This entry lists 12 crystals of space group P-4m2 together with their minimum direct gap, formation energy and mean nearest-neighbour distance, which I obtained from PBEsol calculations in VASP 6.6.1.

| crystal | minimum direct gap (eV) | formation energy (eV/atom) | mean nearest-neighbour distance (Å) |
|---|---|---|---|
| HfTiS4 | 0.3 | −1.183 | 2.46 |
| Ta2GeSnO8 | 0.5 | −2.145 | 2.05 |
| Pb2TeSe | 0.7 | −0.184 | 2.98 |
| NbBiO4 | 0.8 | −1.993 | 2.12 |
| GeSnO4 | 0.9 | −1.510 | 1.93 |
| KInSe2 | 0.9 | −0.758 | 2.74 |
| AlAgS2 | 1.4 | −0.728 | 2.33 |
| PtSnS4 | 1.6 | −0.452 | 2.43 |
| Be4Te3Se | 1.7 | −0.436 | 2.36 |
| LaNbO4 | 2.0 | −2.936 | 2.15 |
| SiGeSn2O8 | 2.5 | −1.724 | 1.71 |
| Zr3HfO8 | 4.1 | −3.567 | 2.07 |

I see the formation energy and the mean nearest-neighbour distance rising together in most cases: a crystal with a higher formation energy usually has a larger mean nearest-neighbour distance. An exception I find is GeSnO4, whose formation energy (−1.510 eV/atom) is higher than that of LaNbO4 (−2.936 eV/atom) while its mean nearest-neighbour distance (1.93 Å) is smaller than that of LaNbO4 (2.15 Å). Be4Te3Se and KInSe2 are another exception: Be4Te3Se has the higher formation energy (−0.436 eV/atom against −0.758 eV/atom), yet its mean nearest-neighbour distance is smaller (2.36 Å against 2.74 Å). Mean formation energy: −2.312 eV/atom over the 6 crystals that contain oxygen, −0.624 eV/atom over the rest.